### Crystals that contain lithium: density and band gap

Below are 7 crystals that contain lithium. For each one the density and band gap were calculated with AM05, using Quantum ESPRESSO.

```
crystal              density (g/cm³)  band gap (eV)
LiAu (CsCl type)              11.755           0.00
BaLiAs (P-6m2)                 4.561           0.56
Cs2LiInCl6 (Fm-3m)             3.565           2.88
Li2HfCoP2 (P-4m2)              5.540           0.00
LiCoO2 (R-3m)                  5.119           1.06
Li2O (antifluorite)            2.033           4.91
Li4SO (P4/mmm)                 1.809           2.70
```

Crystals with a larger band gap mostly have a lower density. Not every pair follows the trend. Take Cs2LiInCl6 and Li4SO, with a band gap of 2.88 eV and 2.70 eV. The density values are 3.565 g/cm³ and 1.809 g/cm³. So the density of Cs2LiInCl6 is higher, against the trend. The density ranges from 1.809 g/cm³ for Li4SO to 11.755 g/cm³ for LiAu. 3 crystals in the table contain oxygen. Their mean density is 2.987 g/cm³. The other crystals have a mean density of 6.355 g/cm³.